## Crystals of three elements: calculated densities of states near the Fermi level

In the table, calculated values of the densities of states near the Fermi level are given for 11 crystals of three elements. The calculations were performed with GPAW at the r2SCAN level. Structural relaxation had been performed with PBE before the calculations reported here. The mean atomic mass was determined from the formula of each crystal, not from the calculations.

| crystal | mean atomic mass (u) | DOS within 0.2 eV of the Fermi level (states/eV per atom) |
|---|---|---|
| YCo4Si (P-6m2) | 58.79 | 0.72 |
| Co2PI (P-6m2) | 68.94 | 0.67 |
| Zr2GeSn (P3m1) | 93.45 | 0.66 |
| Mn3GaN (Pm-3m) | 49.71 | 0.63 |
| RuWN2 (P3m1) | 78.23 | 0.59 |
| CoBC (P-6m2) | 27.25 | 0.44 |
| TaMo3N4 (P-3m1) | 65.60 | 0.35 |
| Ga2AgAu (Heusler) | 111.07 | 0.35 |
| Al4Ni3Pt (R3) | 59.89 | 0.25 |
| Ga2BiP (R3m) | 94.85 | 0.14 |
| MoSiGe (I4mm) | 65.55 | 0.09 |

The mean atomic mass and the density of states near the Fermi level appear to be unrelated within this set. For the 3 entries that contain cobalt, the density of states near the Fermi level averages 0.61 states/eV per atom. The remaining entries average 0.38 states/eV per atom.